This memo covers 11 crystals that contain indium. For each, longitudinal speed of sound, density and shear modulus were calculated with MACE-MPA-0, using MACE.

| crystal | longitudinal speed of sound (km/s) | density (g/cm³) | shear modulus (GPa) |
|---|---|---|---|
| In2Ni3Bi2 (C2/m) | 3.1 | 9.850 | 26.6 |
| Ga3In5Pt4 (P-43m) | 3.3 | 10.226 | 18.3 |
| GaIn2Sb3 (P3m1) | 3.6 | 5.408 | 19.5 |
| In6Sb5N (P31m) | 3.6 | 5.775 | 19.6 |
| AlIn2Sb3 (P3m1) | 3.7 | 5.071 | 18.8 |
| In4SbAsN2 (Pmm2) | 3.8 | 6.184 | 16.6 |
| GaInSbAs (R3m) | 3.8 | 5.244 | 22.3 |
| In2Ni3Ag (P-6m2) | 4.2 | 8.249 | 40.8 |
| Al3InSb3N (R3m) | 4.2 | 4.821 | 16.9 |
| AlGa2InS6 (Cm) | 5.0 | 3.796 | 27.0 |
| Sc3Ga2InN6 (R3) | 6.1 | 4.768 | 47.6 |

Ga3In5Pt4 has the highest density in the table, at 10.226 g/cm³. AlGa2InS6 has the lowest, at 3.796 g/cm³. Crystals with a higher density mostly have a lower longitudinal speed of sound.

The trend fails for In2Ni3Ag and AlIn2Sb3. Of the two, In2Ni3Ag has the higher density, at 8.249 g/cm³ against 5.071 g/cm³. Yet its longitudinal speed of sound of 4.2 km/s is higher than the 3.7 km/s of AlIn2Sb3. The same kind of exception occurs for In4SbAsN2 and GaIn2Sb3. In4SbAsN2 has the higher density, 6.184 g/cm³ compared with 5.408 g/cm³. Its longitudinal speed of sound, however, is higher, 3.8 km/s compared with 3.6 km/s. Mean density: 4.563 g/cm³ for the 3 crystals that contain aluminium, 6.963 g/cm³ for the rest.